This table holds calculated mean nearest-neighbour distance, minimum optical phonon frequency and maximum zone-centre phonon frequency without LO shift for 9 crystals of space group P-6m2. The method is r2SCAN+D3(BJ)-ATM, the unnamed program. Unlike the other columns, the mean atomic mass comes from the formula alone.

```
crystal      mean atomic mass (u)  mean nearest-neighbour distance (Å)  min. optical phonon at Γ (cm⁻¹)  max. phonon at Γ, no LO shift (cm⁻¹)
WMoS4                          68                                 2.40                               27                                 472.9
Al4B4As3PN4                    29                                 1.84                               27                                1021.4
TaMoS4                         68                                 2.44                               24                                 454.5
WMoSe4                         99                                 2.53                               22                                 354.7
WMoSe2S2                       84                                 2.47                               23                                 429.0
NbWS4                          67                                 2.44                               24                                 420.6
TaNbN2                         75                                 2.20                              151                                 673.9
GaInS2                         62                                 2.43                               20                                 339.1
NbMoS4                         53                                 2.44                               26                                 452.4
```

A higher maximum zone-centre phonon frequency without LO shift tends to go with a higher minimum optical phonon frequency. Against this tendency, Al4B4As3PN4 has a higher maximum zone-centre phonon frequency without LO shift than TaNbN2 (1021.4 cm⁻¹ against 673.9 cm⁻¹) and yet a lower minimum optical phonon frequency (27 cm⁻¹ against 151 cm⁻¹). For the 3 crystals that contain niobium, the mean minimum optical phonon frequency is 67 cm⁻¹. For the rest it is 24 cm⁻¹.